### Calculated effective hole mass and volume per atom of crystals that contain oxygen

The values in the table below are the effective hole mass and volume per atom of 10 crystals that contain oxygen, calculated with r2SCAN+D3(BJ) using VASP. Unlike the other columns, the mean atomic mass was not calculated but simply taken from the formula.

\begin{tabular}{lrrr}
\hline
crystal & mean atomic mass (u) & hole mass (mₑ) & volume per atom (Å³) \\
\hline
CaH2O2 (P-3m1) & 14.8 & 1.29 & 10.49 \\
Ge2H2O3 (R-3) & 27.9 & 2.46 & 12.94 \\
MgZn2CdO4 (Amm2) & 41.4 & 0.68 & 13.35 \\
SbPO4 (P2\_1/m) & 36.1 & 0.92 & 13.38 \\
Sr2PbO4 (Pbam) & 63.8 & 2.50 & 15.60 \\
MgSnO2 (P4mm) & 43.8 & 1.62 & 17.23 \\
Ag2Bi2SO3 (Imm2) & 89.2 & 0.19 & 18.16 \\
Hg2TeO3 (Pma2) & 96.1 & 0.80 & 19.63 \\
PbO (P4/nmm) & 111.6 & 2.81 & 19.82 \\
Ba3PbO4 (Amm2) & 85.4 & 0.44 & 20.33 \\
\hline
\end{tabular}

PbO comes out with the largest effective hole mass in the table (2.81 mₑ), and Ag2Bi2SO3 with the smallest effective hole mass (0.19 mₑ). I looked for a link between the volume per atom and the effective hole mass, but within this table there is none that stands out. With a volume per atom of 19.63 Å³, Hg2TeO3 is almost level with PbO at 19.82 Å³, but the effective hole mass is 0.80 mₑ for Hg2TeO3 and 2.81 mₑ for PbO.